This table brings together 6 crystals of the ReO3 type and reports their lattice parameter a, density and maximum zone-centre phonon frequency without LO shift, which we compute with rev-vdW-DF2 in CP2K 2026.2. The calculations play no part in the mean atomic mass, which the formula already gives.

| crystal | a (Å) | mean atomic mass (u) | density (g/cm³) | max. phonon at Γ, no LO shift (cm⁻¹) |
|---|---|---|---|---|
| Li3N | 3.888 | 8.71 | 0.98 | 669.56 |
| Cu3P | 4.403 | 55.40 | 4.31 | 423.08 |
| WS3 | 4.666 | 70.00 | 4.58 | 375.61 |
| WO3 | 3.801 | 57.96 | 7.01 | 582.21 |
| Au3N | 4.296 | 151.23 | 12.67 | 440.76 |
| Cu3As | 4.617 | 66.39 | 4.48 | 316.31 |

At the top of the range in lattice parameter a stands WS3 with 4.666 Å. At the bottom stands WO3 with 3.801 Å. The maximum zone-centre phonon frequency without LO shift and the lattice parameter a mostly move in opposite directions in this table. Li3N and WO3 run against this trend: Li3N has the higher maximum zone-centre phonon frequency without LO shift (669.56 cm⁻¹ against 582.21 cm⁻¹), yet its lattice parameter a is larger, 3.888 Å against 3.801 Å.